Point defects in crystals that contain arsenic: change in volume per atom and distance to the site's neighbours

We calculated the change in volume per atom and distance to the site's neighbours of 16 point defects in crystals that contain arsenic with PBE in VASP, and the results are listed below.

| crystal | crystal structure | defect | change in volume (%) | mean distance to neighbours (Å) |
|---|---|---|---|---|
| AlGaInAs3 | P3m1 | 25% Zn | -0.6 | 2.494 |
| Ga4InAs4P | Cm | 12.5% Zn | -0.5 | 2.444 |
| In4Sb3As | P-43m | 6.25% Sn | 0.8 | 2.851 |
| K2AgAs | Cmcm | Cs-doped, cell of 32 atoms | 1.7 | 3.833 |
| In5As2P3 | I-4m2 | 10% Si | -2.1 | 2.378 |
| Ga8As7P | Pm | 12.5% Sn | 5.2 | 2.655 |
| In4As3P | P-42m | S-doped, +1.6% biaxial strain in the (001) plane, cell of 32 atoms | 0.8 | 2.721 |
| GaIn5As4P2 | Pm | Sn-doped, cell of 24 atoms | 1.1 | 2.667 |
| In3SbAs2 | I-4m2 | Ge-doped, cell of 30 atoms | -1.4 | 2.661 |
| Al2In3Sb4As | Cm | Pb-doped, cell of 30 atoms | 1.3 | 2.935 |
| ZnSnAs2 | I-42d | 6.25% S | 0.2 | 2.584 |
| AlGaSbAs | Pmm2 | Cd-doped, cell of 32 atoms | 1.0 | 2.717 |
| RbZn4As3 | P4/mmm | Sr-doped, cell of 32 atoms | -2.9 | 3.909 |
| Al2BAs3 | P3m1 | Se-doped, cell of 24 atoms | -0.2 | 2.184 |
| Al3AsP2 | C222 | 25% Se | 1.6 | 2.558 |
| AlGa3As2P2 | Pmm2 | 8.33% Cd | 1.3 | 2.573 |

The distance to the site's neighbours ranges from 2.184 Å for Se-doped Al2BAs3 up to 3.909 Å for Sr-doped RbZn4As3. In this table, the change in volume per atom and the distance to the site's neighbours show no clear relation to each other.